For 14 crystals that contain magnesium, the volume per atom and density were calculated with r2SCAN, using VASP. The results are given in the table below. The mean atomic mass column follows from the chemical formula and does not depend on the calculations.

| crystal | structure | volume per atom (Å³) | density (g/cm³) | mean atomic mass (u) |
|---|---|---|---|---|
| MgSe2 | Pa-3 | 22.47 | 4.5 | 60.7 |
| SrMg3O4 | I4/mmm | 11.71 | 4.0 | 28.1 |
| MgTe | P6_3mc | 33.72 | 3.7 | 76.0 |
| NaMgI3 | cubic perovskite | 38.79 | 3.7 | 85.6 |
| MgO2 | I4/mcm | 8.54 | 3.6 | 18.8 |
| Mg3MoN4 | Pmn2_1 | 12.80 | 3.6 | 28.1 |
| MgO2 | R-3m | 9.95 | 3.1 | 18.8 |
| MgO | wurtzite | 11.72 | 2.9 | 20.2 |
| MgO | R3m | 11.82 | 2.8 | 20.2 |
| MgO | zinc blende | 11.82 | 2.8 | 20.2 |
| MgSi | P4/mmm | 16.93 | 2.6 | 26.2 |
| Na4MgSn | F-43m | 28.06 | 2.3 | 39.2 |
| Mg15Sn | P-6m2 | 22.46 | 2.2 | 30.2 |
| MgS | Imm2 | 22.62 | 2.1 | 28.2 |

At the upper end of the density values is MgSe2, with 4.5 g/cm³. At the lower end is MgS, with 2.1 g/cm³. In this table, the density and the mean atomic mass show no clear relation to each other.